For 9 films that contain gallium, the mean nearest-neighbour distance and band gap were calculated at the PBEsol level in VASP. The results are tabulated below.

```
crystal            crystal structure                     film  mean nearest-neighbour distance (Å)  band gap (eV)
Ga5As3P2(100)                   Imm2                    3.9 Å                                 2.33          1.617
Al2Ga3Sb3As2(010)                 Cm                    4.2 Å                                 2.47          1.339
Ga2InN3(10-10)                     –   8 Å, In at the surface                                 1.94          0.289
AlGa2As2P(010)                    Cm                    5.9 Å                                 2.38          0.228
GaInAsN(11-20)                   R3m                    7.2 Å                                 2.15          0.186
Ga3InSbAs3(010)                   Cm                    6.3 Å                                 2.50          0.156
Al3Ga5Au5Sn2(110)                  –  11 Å, Sn at the surface                                 2.58          0.000
MnGaFeBi(100)                 Pmn2_1                    4.1 Å                                 2.53          0.000
Ta4GaSe8(001)                  F-43m                   15.5 Å                                 2.48          0.000
```

Crystals with a larger mean nearest-neighbour distance generally had a smaller band gap. Against the tendency, Al2Ga3Sb3As2(010) shows a larger mean nearest-neighbour distance than GaInAsN(11-20) (2.47 Å vs. 2.15 Å), while its band gap is larger (1.339 eV vs. 0.186 eV). The 5 crystals that contain arsenic had a mean band gap of 0.705 eV, the others one of 0.072 eV.